## Maximum atomic spin moment and density of states near the Fermi level of crystals that contain boron

Here we have 9 crystals that contain boron, and the table gives their maximum atomic spin moment and density of states near the Fermi level as we calculate them with PBEsol in SIESTA 5.4.2. The formula alone fixes the mean atomic mass, so that column needs no calculation.

| crystal | structure | max. spin moment of an atom (μB) | mean atomic mass (u) | DOS within 0.2 eV of the Fermi level (states/eV per atom) |
|---|---|---|---|---|
| FePt3B4 | Cm | 0.389 | 86 | 0.3 |
| FeCo2NiB4 | Amm2 | 0.475 | 34 | 0.4 |
| CoNiB | Fmmm | 0.589 | 43 | 0.8 |
| FePdB2 | Imma | 0.914 | 46 | 0.5 |
| CoPdB | Fmmm | 0.955 | 59 | 0.9 |
| VPbB2O6 | R-3 | 0.995 | 38 | 0.5 |
| CoPtB | Fmmm | 1.071 | 88 | 1.0 |
| MnFeB2 | I-4m2 | 1.577 | 33 | 0.7 |
| Mn6AlBSb | P-6 | 2.458 | 54 | 1.0 |

If we scan the maximum atomic spin moment column, Mn6AlBSb comes out on top and FePt3B4 ends up at the bottom. If we compare any two crystals, the one with the larger maximum atomic spin moment most often has the higher density of states near the Fermi level as well. Compare VPbB2O6 with CoNiB. With 0.995 μB against 0.589 μB, VPbB2O6 has the larger maximum atomic spin moment, yet its density of states near the Fermi level of 0.5 states/eV per atom comes out lower than the 0.8 states/eV per atom we find for CoNiB. Another pair that doesn't fit is MnFeB2 and CoPdB. If you put their numbers side by side, the maximum atomic spin moment is 1.577 μB for MnFeB2 and 0.955 μB for CoPdB, so MnFeB2 has the larger maximum atomic spin moment. The density of states near the Fermi level, though, is 0.7 states/eV per atom for MnFeB2 and 0.9 states/eV per atom for CoPdB, which makes it lower for MnFeB2.